The table below lists the surface energy and band gap of 10 films that contain zinc, which we calculate with PBE in the unnamed code.

```
crystal          crystal structure    film  surface energy (J/m²)  band gap (eV)
ZnCdO2(110)                 P4/mmm  11.5 Å                    0.4          0.000
ZnPd(101)                   P4/mmm   8.9 Å                    1.1          0.000
Zn2NiPd(110)                  Pmmm   8.6 Å                    1.2          0.000
MnZnPd4(010)                P2_1/m   8.3 Å                    1.4          0.000
Mg3ZnIn2(010)                P-62m  19.9 Å                    0.6          0.000
ZnSiBi2(11-20)                 R3m   4.5 Å                    0.3          0.451
MnZn4Se5(11-20)                R3m   8.2 Å                    0.3          0.779
ZnSe(110)              zinc blende  10.1 Å                    0.3          1.722
Zn2SeS(11-20)                 P3m1   9.9 Å                    0.3          2.092
MgZn4S5(11-20)                 R3m   3.9 Å                    0.3          3.018
```

Averaged over the 3 crystals that contain palladium, the band gap is 0.000 eV, compared with 1.152 eV for the rest. In most cases, a crystal with a higher surface energy has a smaller band gap.